### Calculated volume per atom and density of states near the Fermi level for elemental crystals

All 8 elemental crystals in the table were calculated in Quantum ESPRESSO with revPBE+D3(BJ), and the volume per atom and density of states near the Fermi level given are the resulting values.

| crystal | structure | volume per atom (Å³) | DOS within 0.2 eV of the Fermi level (states/eV per atom) |
|---|---|---|---|
| Si | I4_1/amd | 14.267 | 0.35 |
| Se | Pbam | 21.501 | 0.47 |
| Ge | I4_1/amd | 18.155 | 0.38 |
| Al | hcp | 15.461 | 0.40 |
| Se | Pm-3m | 21.283 | 0.47 |
| Te | Pm-3m | 30.456 | 0.52 |
| S | Pm-3m | 16.031 | 0.44 |
| Sn | I4_1/amd | 26.731 | 0.47 |

Te has the largest volume per atom in the table, at 30.456 Å³, while Si has the smallest volume per atom, at 14.267 Å³. On the whole, crystals with a larger volume per atom also have a higher density of states near the Fermi level, though the trend is not strict. One exception is Ge against Al: Ge has the larger volume per atom (18.155 Å³ against 15.461 Å³), yet its density of states near the Fermi level is lower, at 0.38 states/eV per atom compared with 0.40 states/eV per atom.